# Point defects in crystals that contain selenium: outward shift of the neighbours, maximum shift of a host atom and gap between filled and empty levels

Here we list 10 point defects in crystals that contain selenium together with their outward shift of the neighbours, maximum shift of a host atom and gap between filled and empty levels. The values are results of PBE calculations that we run in GPAW 26.7.0.

\begin{tabular}{lrrrrr}
\hline
crystal & crystal structure & defect & mean outward shift of neighbours (Å) & max. shift of a host atom (Å) & gap between filled and empty levels (eV) \\
\hline
PbSe & rock salt & Pb-on-Se antisite, cell of 32 atoms & 0.09 & 0.1 & 0.000 \\
BiSb3Te4Se2 & – & Se vacancy (next to 1 Bi and 5 Sb), sheet, cell of 19 atoms & -0.10 & 0.3 & 0.307 \\
HfSn2Se2S4 & – & Se-on-S antisite (site 3 of 4), sheet, cell of 27 atoms & 0.01 & 0.1 & 0.684 \\
GeSe & – & Se vacancy, sheet, cell of 35 atoms & -0.44 & 0.7 & 0.712 \\
ZrHf2Se3S3 & – & Zr-on-Hf antisite (next to 2 S and 4 Se), sheet, cell of 27 atoms & 0.01 & 0.0 & 0.718 \\
Ga2SeS & – & S vacancy, sheet, cell of 31 atoms & -0.25 & 0.5 & 1.035 \\
WSeS & – & Se vacancy, sheet, cell of 35 atoms & -0.04 & 0.2 & 1.255 \\
Ge2SeS & – & S-on-Se antisite, sheet, cell of 32 atoms & -0.05 & 0.1 & 1.390 \\
ZnSe & wurtzite & Se vacancy, cell of 35 atoms & -0.10 & 0.8 & 1.458 \\
GaInSe2 & – & In-on-Ga antisite, sheet, cell of 32 atoms & 0.15 & 0.2 & 1.590 \\
\hline
\end{tabular}

As a rule, where the maximum shift of a host atom is larger, the outward shift of the neighbours is smaller. The tendency does not hold for the In-on-Ga antisite in GaInSe2 and the Se-on-S antisite in HfSn2Se2S4. With 0.2 Å against 0.1 Å, the In-on-Ga antisite in GaInSe2 has the larger maximum shift of a host atom, yet its outward shift of the neighbours (0.15 Å) is larger than that of the Se-on-S antisite in HfSn2Se2S4 (0.01 Å).